Volume per atom, formation energy and maximum atomic spin moment of crystals that contain copper

For 6 crystals that contain copper I calculated the volume per atom, formation energy and maximum atomic spin moment with PBE+U in VASP. The results are in the table that follows. The mean atomic mass in the table is not a calculated result. It follows directly from the chemical formula.

| crystal | structure | volume per atom (Å³) | formation energy (eV/atom) | mean atomic mass (u) | max. spin moment of an atom (μB) |
|---|---|---|---|---|---|
| GdGa8Cu4 | Fmmm | 16.06 | -0.211 | 74.56 | 6.9 |
| GdAl8Cu4 | I4/mmm | 15.48 | -0.303 | 48.25 | 6.9 |
| CrCdCuF6 | P-31c | 13.68 | -2.417 | 37.99 | 3.0 |
| V4Cu2O11 | C2/m | 11.55 | -1.976 | 29.81 | 0.0 |
| Cr2NiCu3O6 | C2/m | 11.45 | -1.534 | 37.44 | 3.0 |
| Ni5CuO8 | R-3m | 10.11 | -0.982 | 34.64 | 2.0 |

I see a tendency for the mean atomic mass to follow the maximum atomic spin moment: where the maximum atomic spin moment is larger, the mean atomic mass is mostly higher too. Averaged over the 3 crystals that contain oxygen, the maximum atomic spin moment is 1.7 μB, against 5.6 μB for the rest.